# A comparison of band gaps across crystals that contain oxygen

This section turns to 13 crystals that contain oxygen, whose band gaps were computed with WC as implemented in ABINIT and are listed in the table that follows. The geometries were not relaxed anew here, but taken from an earlier relaxation with PBEsol. Whereas the other quantities were calculated, the mean atomic mass is obtained directly from the formula of each crystal.

| crystal | mean atomic mass (u) | band gap (eV) |
|---|---|---|
| Li4TiO4 (Cmcm) | 15.5 | 4.679 |
| Zr3HfO8 (P2) | 48.3 | 4.356 |
| HfTi2O6 (C2) | 41.1 | 3.835 |
| CaTiO3 (P4mm) | 27.2 | 2.175 |
| AlInO3 (R3m) | 38.0 | 2.156 |
| Hf2TiSiO8 (Cmm2) | 46.7 | 2.123 |
| SrTiO3 (P4/mbm) | 36.7 | 1.865 |
| Sr2HfTiO6 (P4/mmm) | 49.8 | 1.826 |
| Sr2TiPbO6 (I4/m) | 52.6 | 1.713 |
| HfTiPb2O6 (P4/mmm) | 73.7 | 1.663 |
| Ta2O5 (I4/mmm) | 63.1 | 1.612 |
| HfTiGe2O6 (P4/mmm) | 46.8 | 1.205 |
| HfMoO4 (Pc) | 56.4 | 0.000 |

The largest band gap in the table is found for Li4TiO4, namely 4.679 eV, and the smallest for HfMoO4, namely 0.000 eV. As a rough tendency, rather than a strict rule, the band gap is smaller for those crystals whose mean atomic mass is higher. The comparison between Zr3HfO8 and SrTiO3 does not fit this picture. The mean atomic mass of Zr3HfO8 is 48.3 u, higher than the 36.7 u of SrTiO3, but the band gap of Zr3HfO8 is larger, at 4.356 eV compared with 1.865 eV.